The following table contains the minimum direct gap and density of 11 crystals that contain aluminium. All values are calculated, using rev-vdW-DF2 in Quantum ESPRESSO.

```
crystal     structure  minimum direct gap (eV)  density (g/cm³)
AlBP2            Pmm2                     0.83            2.165
AlS              R-3m                     2.48            2.228
AlB3P2N2        P-6m2                     0.67            2.304
Al3B5N8          Amm2                     2.52            2.350
Al3B5N8            Pm                     2.17            2.390
AlBN2              Pm                     3.05            2.853
AlN       zinc blende                     4.02            3.202
GaAlN2           Pmma                     1.92            3.361
Al2TeSe         P-3m1                     1.36            3.817
AlN         NiAs type                     4.94            3.965
AlGaB2N4         P3m1                     0.80            4.289
```

The table does not suggest any clear connection between the density and the minimum direct gap. The highest density in the table belongs to AlGaB2N4, at 4.289 g/cm³. The lowest belongs to AlBP2, at 2.165 g/cm³. Although the density is almost identical for AlB3P2N2 and Al3B5N8 (Amm2), at 2.304 g/cm³ and 2.350 g/cm³, their minimum direct gap differs markedly: 0.67 eV against 2.52 eV.